Here are 15 crystals of two elements with their Fermi velocity and maximum atomic spin moment. The values were calculated with rSCAN, using GPAW 26.7.0. For the crystal structures, a relaxation with another method, PBE, was done first. The mean atomic mass is not a result of the calculations. It follows directly from the formula.

| crystal | mean Fermi velocity (×10⁵ m/s) | mean atomic mass (u) | max. spin moment of an atom (μB) |
|---|---|---|---|
| MnPd (P4/mmm) | 8.19 | 80.7 | 4.050 |
| MnZn3 (Cu3Au type) | 6.68 | 62.8 | 3.454 |
| FePd (CsCl type) | 3.32 | 81.1 | 3.262 |
| FePt (CsCl type) | 3.58 | 125.5 | 3.236 |
| FeNi3 (Cu3Au type) | 3.88 | 58.0 | 3.165 |
| MnIr (P4/mmm) | 5.08 | 123.6 | 3.143 |
| FeCo2 (CdI2 type) | 4.24 | 57.9 | 2.841 |
| CoRh (R-3m) | 4.10 | 80.9 | 2.176 |
| CoPt (P4/mmm) | 4.50 | 127.0 | 2.170 |
| CoRh (WC type) | 4.48 | 80.9 | 2.167 |
| CoAg (WC type) | 5.52 | 83.4 | 2.034 |
| CoCu (WC type) | 5.28 | 61.2 | 1.938 |
| HfCo (CsCl type) | 5.63 | 118.7 | 1.377 |
| NiPt (P4/mmm) | 4.04 | 126.9 | 0.992 |
| GaNi3 (Cu3Au type) | 2.98 | 61.5 | 0.391 |

MnPd has the largest maximum atomic spin moment in the table, at 4.050 μB. The smallest maximum atomic spin moment belongs to GaNi3, at 0.391 μB. I could not find any clear connection between the Fermi velocity and the maximum atomic spin moment in these crystals. The 3 crystals that contain manganese have a mean maximum atomic spin moment of 3.549 μB, the others one of 2.146 μB.